### Calculated distance to the site's neighbours and change in volume per atom of point defects in crystals that contain oxygen

For this exercise we take 8 point defects in crystals that contain oxygen and tabulate their distance to the site's neighbours and change in volume per atom. Every value was calculated with GFN1-xTB, using tblite.

```
crystal  crystal structure                      defect  mean distance to neighbours (Å)  change in volume (%)
TiO                  P-62m                    16.7% Pb                            2.445                   8.6
TiRu3O8               Cmmm  Cl-doped, cell of 24 atoms                            2.348                   6.6
Ru2O3                 C2/c                     4.17% F                            2.285                   1.5
RuO2              P4_2/mnm  Ir-doped, cell of 24 atoms                            2.077                   1.0
Ti4O5                 I4/m  Cd-doped, cell of 36 atoms                            2.522                   0.5
IrRu3O8               Pmmm                     6.25% N                            1.906                   0.1
Ga2O3                 C2/m  Al-doped, cell of 30 atoms                            1.825                  −0.2
Ga4SnO8               C2/m  Al-doped, cell of 26 atoms                            1.796                  −0.6
```

The distance to the site's neighbours is largest for Cd-doped Ti4O5 (2.522 Å) and smallest for Al-doped Ga4SnO8 (1.796 Å). The change in volume per atom and the distance to the site's neighbours broadly rise together: the crystals with a larger change in volume per atom are, for the most part, those with a larger distance to the site's neighbours.

Compare Cl-doped TiRu3O8 with Cd-doped Ti4O5. The change in volume per atom of Cl-doped TiRu3O8 is larger (6.6 % against 0.5 %), while its distance to the site's neighbours is smaller (2.348 Å against 2.522 Å). The 3 crystals that contain titanium have a mean distance to the site's neighbours of 2.438 Å, while the others average 1.978 Å.